## Table of basal-plane lattice thermal conductivity at 300 K and lattice parameter a for crystals of space group R3m

We calculated the basal-plane lattice thermal conductivity at 300 K and lattice parameter a of 6 crystals of space group R3m with r2SCAN, using the unnamed code. The table collects the results. The mean atomic mass is not a calculated result. It follows from the formula.

```
crystal,mean atomic mass (u),basal-plane lattice thermal conductivity at 300 K (W/(m K)),a (Å)
HgS,116,1,4.194
KNbO3,36,9,5.680
CdS,72,12,4.163
ZnS,49,33,3.807
Si3Sn,51,59,4.046
Si3Ge,39,86,3.885
```

Crystals with a larger lattice parameter a mostly have a lower basal-plane lattice thermal conductivity at 300 K. HgS and KNbO3 are one counterexample. The lattice parameter a of KNbO3 (5.680 Å) is larger than that of HgS (4.194 Å), but the basal-plane lattice thermal conductivity at 300 K of KNbO3 (9 W/(m K)) is higher than that of HgS (1 W/(m K)). The basal-plane lattice thermal conductivity at 300 K ranges from 1 W/(m K) for HgS up to 86 W/(m K) for Si3Ge.